Table of band gap, ionisation energy and electron affinity for films with (11-20) faces

The table below gives the band gap, ionisation energy and electron affinity of 8 films with (11-20) faces. I calculated all values with HSE03 in VASP 6.6.1. The geometry of each crystal comes from a prior relaxation with PBE.

```
crystal         crystal structure                   film  band gap (eV)  ionisation energy (eV)  electron affinity (eV)
AlN(11-20)               wurtzite                  9.4 Å            3.9                     6.5                   2.574
BeSe(11-20)              wurtzite                  7.3 Å            3.9                     6.7                   2.765
CdS(11-20)                      –  8 Å, S at the surface            2.6                     6.6                   4.013
AlBN2(11-20)                  R3m                  4.3 Å            1.9                     5.4                   3.513
GaInSb2(11-20)               P3m1                  4.5 Å            1.8                     5.4                   3.598
HfSiC2(11-20)                P3m1                  6.7 Å            1.5                     4.1                   2.631
TiSiC2(11-20)                P3m1                  6.5 Å            1.4                     4.5                   3.084
Al2AsP(11-20)                 R3m                  6.0 Å            0.8                     5.8                   4.984
```

At 6.7 eV, the ionisation energy of BeSe(11-20) is the highest in the set. The lowest ionisation energy belongs to HfSiC2(11-20), with 4.1 eV. As a tendency, the band gap and the ionisation energy rise together: the crystals whose band gap is larger are mostly those whose ionisation energy is higher. HfSiC2(11-20) does not fit this tendency: its band gap is larger than that of Al2AsP(11-20) (1.5 eV against 0.8 eV), yet its ionisation energy is lower (4.1 eV against 5.8 eV).